The table lists 7 elemental crystals with their Poisson's ratio, entropy at 298 K and Grüneisen parameter, calculated with LDA in Quantum ESPRESSO.

```json
[
  {"crystal": "Mg", "structure": "hcp", "Poisson's ratio": 0.277, "entropy at 298 K (J/(K·mol of atoms))": 31, "Grüneisen parameter at 300 K": 1.529},
  {"crystal": "C", "structure": "diamond", "Poisson's ratio": 0.078, "entropy at 298 K (J/(K·mol of atoms))": 2, "Grüneisen parameter at 300 K": 0.749},
  {"crystal": "Al", "structure": "fcc", "Poisson's ratio": 0.318, "entropy at 298 K (J/(K·mol of atoms))": 27, "Grüneisen parameter at 300 K": 2.079},
  {"crystal": "Mo", "structure": "bcc", "Poisson's ratio": 0.304, "entropy at 298 K (J/(K·mol of atoms))": 29, "Grüneisen parameter at 300 K": 1.613},
  {"crystal": "Ge", "structure": "P4_2/mnm", "Poisson's ratio": 0.253, "entropy at 298 K (J/(K·mol of atoms))": 33, "Grüneisen parameter at 300 K": 0.674},
  {"crystal": "Pb", "structure": "fcc", "Poisson's ratio": 0.386, "entropy at 298 K (J/(K·mol of atoms))": 62, "Grüneisen parameter at 300 K": 2.443},
  {"crystal": "Nb", "structure": "bcc", "Poisson's ratio": 0.452, "entropy at 298 K (J/(K·mol of atoms))": 35, "Grüneisen parameter at 300 K": 1.674}
]
```

The highest Poisson's ratio belongs to Nb, at 0.452. The lowest belongs to C, at 0.078. Crystals with a larger Grüneisen parameter mostly have a higher Poisson's ratio as well. C and Ge go against this tendency: C has the larger Grüneisen parameter (0.749 against 0.674), yet its Poisson's ratio, 0.078, is lower than that of Ge, 0.253.